Here I collect 10 point defects in crystals that contain germanium and give their density of states near the Fermi level and defect formation energy, each calculated with PBEsol using GPAW.

| crystal | crystal structure | defect | DOS within 0.4 eV of the Fermi level (states/eV per atom) | defect formation energy (eV) |
|---|---|---|---|---|
| W3MoSi7Ge | Cm | W vacancy (site 1 of 3), cell of 35 atoms | 0.15 | 2.95 |
| Si3GeSnC3 | P3m1 | C-on-Si antisite (site 1 of 3), cell of 32 atoms | 0.13 | 3.71 |
| Si2GeC | R3m | C-on-Si antisite (3-fold site), cell of 28 atoms | 0.26 | 3.57 |
| Si2GeSnC2 | P3m1 | Sn-on-C antisite (next to 3 Si and 1 Sn), cell of 24 atoms | 0.13 | 0.51 |
| Si4GeSn3 | R3m | Sn-on-Si antisite (site 4 of 4), cell of 32 atoms | 0.07 | 0.15 |
| Ge7C | C2/m | C interstitial, cell of 33 atoms | 0.18 | 2.78 |
| Si5GeSn2 | R3m | Sn-on-Ge antisite, cell of 32 atoms | 0.08 | 0.25 |
| Ge3C | P3m1 | Ge vacancy (site 5 of 6), cell of 31 atoms | 0.22 | 0.87 |
| Ge11Sn5 | Pmm2 | Sn vacancy (site 1 of 3), cell of 31 atoms | 0.23 | 2.33 |
| SiGe3Sn2 | P3m1 | Sn-on-Si antisite, cell of 24 atoms | 0.08 | 0.16 |

As a tendency, the defect formation energy and the density of states near the Fermi level rise together in this table. The tendency does not hold for the C-on-Si antisite in Si3GeSnC3 and the Sn vacancy in Ge11Sn5. The defect formation energy of the C-on-Si antisite in Si3GeSnC3 is 3.71 eV and that of the Sn vacancy in Ge11Sn5 is 2.33 eV, but the density of states near the Fermi level of the C-on-Si antisite in Si3GeSnC3, 0.13 states/eV per atom, is lower than the 0.23 states/eV per atom of the Sn vacancy in Ge11Sn5. Of all the crystals here, the C-on-Si antisite in Si3GeSnC3 has the highest defect formation energy (3.71 eV), while the Sn-on-Si antisite in Si4GeSn3 has the lowest (0.15 eV).

All defects here are neutral. Their energies refer to atoms exchanged with the pure elements.